Calculated surface energy and mean nearest-neighbour distance of films that contain carbon

The table holds calculated surface energy and mean nearest-neighbour distance of 19 films that contain carbon. Method: SevenNet-l3i5. Program: SevenNet 0.13.0.

```
crystal,crystal structure,film,surface energy (J/m²),mean nearest-neighbour distance (Å)
NbCrC(100),P4/nmm,6.2 Å,2.693,1.994
Zr2Hf3C5(010),Immm,9.3 Å,1.817,2.261
WSiC2(11-20),P6_3mc,6.2 Å,2.514,1.883
HfWC(11-20),P3m1,4.6 Å,3.009,2.115
Si3Ge3Sn2C2(11-20),R3m,5.6 Å,0.414,2.138
MoSi2C3(010),Imm2,19.2 Å,1.715,1.888
Si2Ge3C3(11-20),P3m1,8.2 Å,0.635,1.931
NbC(001),rock salt,13.4 Å,1.573,2.180
ScNbC2(10-10),R-3m,5.5 Å,3.179,2.089
ZrHfCN(11-20),R3m,8.1 Å,2.715,2.197
Hf4CN(100),Cmmm,15.0 Å,1.476,2.226
SiC3(11-20),R3m,5.7 Å,0.417,1.529
Fe3C2(110),I4/mmm,4.0 Å,0.561,1.945
ZrSiC2(11-20),P6_3mc,5.0 Å,1.116,1.939
Hf3CN2(001),Immm,4.8 Å,2.197,2.207
Hf4C3N(11-20),R-3m,4.9 Å,3.171,2.213
WC(11-20),WC type,5.8 Å,4.392,2.086
Nb3CN2(11-20),P-6m2,4.5 Å,2.721,2.082
HfNbC2(010),Pmmn,6.9 Å,1.958,2.215
```

The surface energy and the mean nearest-neighbour distance show no clear relation in this table. The mean surface energy is 3.305 J/m² for the 3 crystals that contain tungsten. It is 1.772 J/m² for the rest.